Calculated values of minimum optical phonon frequency and mean nearest-neighbour distance follow for 9 crystals that contain selenium. Method: PET-MAD-S 1.6. Program: UPET 0.3.1. The mean atomic mass comes from the formula, not from the calculations.

\begin{tabular}{lrrrr}
\hline
crystal & structure & mean atomic mass (u) & min. optical phonon at Γ (cm⁻¹) & mean nearest-neighbour distance (Å) \\
\hline
Sn8Pb2Te5Se5 & Cm & 119.85 & 21.83 & 2.9864 \\
ZnGa4CdSe8 & C2 & 77.75 & 43.34 & 2.4200 \\
GeSnSb4Se8 & Cm & 93.58 & -115.45 & 2.6200 \\
Ga4Se2SI & Cm & 74.47 & -47.32 & 2.5716 \\
HfSe2 & P2\_1/c & 112.14 & 37.60 & 2.6494 \\
Pb4SeS3 & R-3m & 125.49 & 34.20 & 3.0055 \\
Zn8Se3S5 & P3m1 & 57.52 & 28.90 & 2.3593 \\
WMo2Se9 & P-3m1 & 90.54 & -61.41 & 2.4379 \\
GeSnSeS & P4/mmm & 75.59 & -168.89 & 2.8648 \\
\hline
\end{tabular}

There is no clear relation between the minimum optical phonon frequency and the mean atomic mass in this table. The 3 crystals that contain tin have a mean minimum optical phonon frequency of -87.50 cm⁻¹. The others average 5.89 cm⁻¹.

A negative frequency here stands for an imaginary mode. Its presence means the structure is unstable as given. Calculations of this kind do not show whether all of these crystals can be made. Some exist only on paper.